# Calculated maximum zone-centre phonon frequency without LO shift and band gap of crystals that contain iodine

Table contents: maximum zone-centre phonon frequency without LO shift and band gap of 11 crystals that contain iodine, from PBE calculations performed with GPAW 26.7.0.

| crystal | structure | max. phonon at Γ, no LO shift (cm⁻¹) | band gap (eV) |
|---|---|---|---|
| CuAuI2 | P3m1 | 135.52 | 0.30 |
| Cs3IBr2 | P-6m2 | 90.06 | 3.72 |
| Cu2IF | Pmc2_1 | 369.45 | 1.13 |
| SrMgI4 | R-3m | 257.48 | 1.81 |
| CaPbPI | Pmm2 | 275.18 | 0.00 |
| Cs5RbI6 | P2/m | 69.28 | 3.62 |
| Na4IN | P-6m2 | 285.21 | 0.00 |
| Ca4SeCI2 | C2/m | 417.86 | 0.91 |
| Ba2SbI | P4/mmm | 108.63 | 0.00 |
| BaBIF4 | F-43m | 988.62 | 4.90 |
| Cd2AsI | P3m1 | 199.36 | 0.00 |

No correlation between band gap and maximum zone-centre phonon frequency without LO shift can be identified from these values.

As is usual for PBE, the calculated band gaps are expected to fall below measured ones.